Here are the maximum zone-centre phonon frequency without LO shift and density for 15 crystals of space group Fmm2. All values were calculated with PBEsol, using VASP 6.6.1.

| crystal | max. phonon at Γ, no LO shift (cm⁻¹) | density (g/cm³) |
|---|---|---|
| HfSi3O8 | 1178.54 | 2.6 |
| ZrSi3O8 | 1177.86 | 2.0 |
| MgZnO2 | 561.66 | 4.3 |
| Si3Ge | 499.58 | 3.0 |
| Si3Sn | 476.27 | 3.4 |
| MgCu2SiSe2S2 | 462.34 | 4.2 |
| Pb2Se3S | 355.03 | 7.5 |
| Al2Ga2Sb3As | 338.40 | 4.8 |
| Na4Mg2SeS3 | 327.12 | 2.1 |
| Sc2Ag2TeSe3 | 272.71 | 5.0 |
| Ru | 271.75 | 12.5 |
| Mg2Cd2Te3Se | 271.14 | 4.8 |
| Ga2Ag2TeSe3 | 249.51 | 5.8 |
| Cs2Pb2Br5Cl | 185.51 | 4.8 |
| In2AuSn2 | 118.02 | 9.2 |

The maximum zone-centre phonon frequency without LO shift ranges from 118.02 cm⁻¹ for In2AuSn2 to 1178.54 cm⁻¹ for HfSi3O8. Looking down the columns, the crystals with the higher maximum zone-centre phonon frequency without LO shift usually have the lower density. Compare MgZnO2 and Na4Mg2SeS3: the maximum zone-centre phonon frequency without LO shift is higher for MgZnO2 (561.66 cm⁻¹, against 327.12 cm⁻¹), but the density is higher (4.3 g/cm³, against 2.1 g/cm³). Compare Sc2Ag2TeSe3 and Ru. Their maximum zone-centre phonon frequencies without LO shift are 272.71 cm⁻¹ and 271.75 cm⁻¹, nearly equal, but their densities are 5.0 g/cm³ and 12.5 g/cm³. The 3 crystals that contain oxygen have a mean maximum zone-centre phonon frequency without LO shift of 972.69 cm⁻¹, the others one of 318.95 cm⁻¹.

These results don't settle whether the crystals can be made. Some of them exist only on paper.